In what follows, 8 crystals of space group P4/mmm that contain silicon are compared by their formation energy and c-axis Drude plasma energy, all calculated with PBEsol in the unnamed plane-wave code.

| crystal | formation energy (eV/atom) | c-axis Drude plasma energy (eV) |
|---|---|---|
| ZrVSi2 | −0.2505 | 3.617 |
| PtIrSi2 | −0.3036 | 8.602 |
| NiPdSi4 | −0.3542 | 5.835 |
| ZrHfSiC | −0.4351 | 2.652 |
| Ru3MoSi2 | −0.5131 | 3.468 |
| WMoSi4 | −0.5289 | 2.862 |
| NbMoSi4 | −0.5809 | 2.288 |
| NbRu3Si2 | −0.5850 | 3.116 |

- Of the crystals listed, PtIrSi2 has the highest c-axis Drude plasma energy, 8.602 eV, and NbMoSi4 the lowest, 2.288 eV.
- Broadly, the formation energy and the c-axis Drude plasma energy move in the same direction: the higher the one, the higher the other, with some exceptions.
- One exception is ZrHfSiC: its formation energy is higher than that of NbRu3Si2 (−0.4351 eV/atom against −0.5850 eV/atom), yet its c-axis Drude plasma energy, 2.652 eV, is lower than that of NbRu3Si2, 3.116 eV.
- For the 3 crystals that contain molybdenum, the c-axis Drude plasma energy averages 2.873 eV, whereas the other crystals average 4.764 eV.